Minimum direct gap and effective electron mass of crystals that contain niobium

What follows are the calculated minimum direct gap and effective electron mass of 10 crystals that contain niobium. The method was r2SCAN+D3(BJ)-ATM, and the program was the unnamed code. No calculation was needed for the mean atomic mass. The chemical formula fixes it.

| crystal | minimum direct gap (eV) | electron mass (mₑ) | mean atomic mass (u) |
|---|---|---|---|
| NbBiC2 (P6_3mc) | 1.44 | 0.414 | 81 |
| CsKNb2O6 (R3m) | 3.20 | 1.365 | 45 |
| Sr2ScNbO6 (Fm-3m) | 3.29 | 0.618 | 41 |
| KLiNb2O6 (R3m) | 3.01 | 0.861 | 33 |
| TaNbAl2O8 (Cm) | 4.37 | 1.521 | 38 |
| NbGaO4 (P2/c) | 3.73 | 1.079 | 38 |
| KNaNb2O6 (R3m) | 2.73 | 0.742 | 34 |
| Na3LiNb4O12 (C2) | 4.35 | 2.945 | 32 |
| LiNbS3 (R3c) | 1.22 | 0.724 | 39 |
| RbKNb2O6 (R3m) | 2.84 | 0.876 | 41 |

Look down the table, and a pattern appears. A larger effective electron mass generally goes with a larger minimum direct gap. The tendency does not hold for RbKNb2O6 and Sr2ScNbO6. Of the two, RbKNb2O6 has the larger effective electron mass, at 0.876 mₑ compared with 0.618 mₑ. But its minimum direct gap of 2.84 eV is smaller than the 3.29 eV of Sr2ScNbO6. Of all the crystals here, Na3LiNb4O12 has the largest effective electron mass, at 2.945 mₑ. NbBiC2 has the smallest, at 0.414 mₑ.